# A comparison of mean nearest-neighbour distance and density in crystals that contain arsenic

In the following table, 10 crystals that contain arsenic are compared by their mean nearest-neighbour distance and density. These values come from calculations with LDA in VASP. Unlike the other columns, the mean atomic mass was not calculated in the runs but simply worked out from the formula.

```
crystal	structure	mean nearest-neighbour distance (Å)	density (g/cm³)	mean atomic mass (u)
AlInAs2	R3m	2.483	4.866	72.9
CoAs6Te2	P-62m	2.614	6.948	84.9
BaFe2As2	I4/mmm	2.486	7.137	79.8
Al5InAs6	C222	2.456	4.167	58.3
Al5GaSb4As2	C2	2.558	4.397	70.1
Al5Sb4As	P4/mmm	2.955	5.620	69.7
GaBSbAs	R3m	2.237	6.062	69.3
K3As	P6_3/mmc	3.272	2.341	48.1
BaSrPt2As2	P-6m2	2.743	8.914	127.5
Sn2AsI	R-3m	2.974	6.317	109.8
```

Of the crystals in the table, BaSrPt2As2 has the highest density, at 8.914 g/cm³, and K3As has the lowest density, at 2.341 g/cm³. When the crystals are compared, those with a higher density usually also show a higher mean atomic mass, though there may be exceptions.

BaFe2As2 departs from this tendency: its density is higher than that of Sn2AsI (7.137 g/cm³ against 6.317 g/cm³), yet its mean atomic mass is lower (79.8 u against 109.8 u). Although the atoms of Sn2AsI are heavier, it is the less dense of the two because they take up more room, with a volume per atom of 28.9 Å³ compared with 18.6 Å³ for BaFe2As2. Density is the mean atomic mass divided by the volume per atom, so the larger volume explains the result. It should be kept in mind that these calculations cannot tell whether every one of these crystals can be made. Some of them exist only on paper.